### Minimum direct gap, mean nearest-neighbour distance and electron affinity of selected films that contain fluorine

Below are 13 films that contain fluorine with their minimum direct gap, mean nearest-neighbour distance and electron affinity. The values come from PBE calculations in the unnamed code.

```
crystal          crystal structure                     film  minimum direct gap (eV)  mean nearest-neighbour distance (Å)  electron affinity (eV)
KAlF4(100)                   I-4m2                   11.0 Å                      6.2                                1.877                    2.67
RbTlSnF6(11-20)               P3m1                   12.4 Å                      4.9                                2.183                    2.93
KNaY2F8(11-20)                   –   8 Å, Na at the surface                      6.5                                2.236                    1.51
RbKY2F8(11-20)                   –   8 Å, Rb at the surface                      6.4                                2.275                    1.14
CsKY2F8(11-20)                   –   8 Å, Cs at the surface                      6.4                                2.285                    1.00
Cs2YAgF6(110)                Fm-3m                    6.6 Å                      3.2                                2.347                    2.95
CaClF(11-20)              P6_3/mmc                    3.9 Å                      5.4                                2.387                    2.64
SrF2(311)                 fluorite                   10.6 Å                      5.4                                2.387                    1.56
Cd3Cl2F4(111)                    –  10 Å, Cl at the surface                      2.9                                2.431                    5.29
Cd3Br2F4(111)                    –  10 Å, Br at the surface                      2.1                                2.457                    5.06
CaIF(11-20)               P6_3/mmc                    5.5 Å                      3.9                                2.495                    2.05
BaCdPF(100)                 P4/nmm                   10.9 Å                      1.1                                2.606                    2.68
RbF(001)                 rock salt                   11.5 Å                      4.9                                2.821                    0.83
```

On the whole, the minimum direct gap is smaller where the electron affinity is larger. KAlF4(100) and RbF(001) go against this: KAlF4(100) has the larger electron affinity (2.67 eV against 0.83 eV), yet its minimum direct gap is larger (6.2 eV against 4.9 eV). The tendency also fails for Cs2YAgF6(110) and BaCdPF(100). Although Cs2YAgF6(110) has the larger electron affinity of the two (2.95 eV, against 2.68 eV for BaCdPF(100)), its minimum direct gap is larger: 3.2 eV as opposed to 1.1 eV.